This entry collects band gap and volume per atom for 6 crystals of three elements. None of the values is measured: I calculated all of them in VASP with ωB97X.

| crystal | structure | band gap (eV) | volume per atom (Å³) |
|---|---|---|---|
| InAgO2 | R-3m | 6.489 | 15.0 |
| KInO2 | R-3m | 6.668 | 16.9 |
| AlAgS2 | P-4m2 | 7.562 | 21.6 |
| AlAgSe2 | P-4m2 | 6.290 | 25.1 |
| PbSeS | Ima2 | 4.553 | 26.7 |
| AlAgTe2 | P-4m2 | 5.638 | 31.2 |

I find the largest band gap for AlAgS2 and the smallest for PbSeS, at 7.562 eV and 4.553 eV respectively. I see a general tendency for the volume per atom to be smaller in crystals whose band gap is larger.

Compare AlAgS2 and InAgO2. Although the band gap of AlAgS2 (7.562 eV) is larger than that of InAgO2 (6.489 eV), the volume per atom of AlAgS2 (21.6 Å³) is larger than that of InAgO2 (15.0 Å³). In the series AlAgS2 7.562 eV, AlAgSe2 6.290 eV, AlAgTe2 5.638 eV a single element is replaced by the next one down its group each time, and each replacement lowers the band gap.